Below are MACE-MPA-0 results for 13 crystals that contain nitrogen. The calculations were run in MACE and give the elastic constant C33, elastic constant C11, minimum optical phonon frequency and transverse speed of sound of each crystal.

| crystal | structure | C33 (GPa) | C11 (GPa) | min. optical phonon at Γ (cm⁻¹) | transverse speed of sound (km/s) |
|---|---|---|---|---|---|
| Sc4InN5 | I4/m | 349.1 | 356 | 163 | 5.184 |
| AlInB2N4 | P-4m2 | 352.2 | 438 | 130 | 4.700 |
| WMo3N4 | P-3m1 | 900.4 | 709 | 96 | 4.440 |
| Ti5SnN8 | R-3m | 353.6 | 331 | -103 | 3.975 |
| HfTi2V2N5 | R3m | 375.4 | 379 | 87 | 3.930 |
| Ti3N2 | R-3m | 397.8 | 406 | 151 | 3.846 |
| TiTaN2 | R-3m | 333.2 | 413 | 84 | 3.091 |
| Hf3Nb2SiN6 | P-3m1 | 396.8 | 333 | -133 | 2.986 |
| YAlIn2N4 | I-4 | 156.3 | 170 | 130 | 2.932 |
| ZrNbSiN | R3m | 115.5 | 226 | 104 | 2.702 |
| Ga3AsPN | P3m1 | 155.0 | 120 | 62 | 2.651 |
| Co2BrN | P3m1 | 106.0 | 121 | 85 | 2.066 |
| AcN | wurtzite | 48.8 | 104 | 61 | 1.270 |

The elastic constant C11 of WMo3N4 is the highest in this set, at 709 GPa. At the other end, AcN has an elastic constant C11 of 104 GPa. Crystals with a higher elastic constant C11 tend to have a higher transverse speed of sound. The trend is not strict. An example against the trend is TiTaN2. Its elastic constant C11 of 413 GPa exceeds the 356 GPa of Sc4InN5. Its transverse speed of sound of 3.091 km/s is nonetheless lower than that of Sc4InN5, which is 5.184 km/s. In the table of phonon frequencies, imaginary frequencies are listed as negative numbers. Where such a value appears, the structure is not stable as given. Whether every crystal listed here can be made is not shown by these calculations. Some are known only on paper.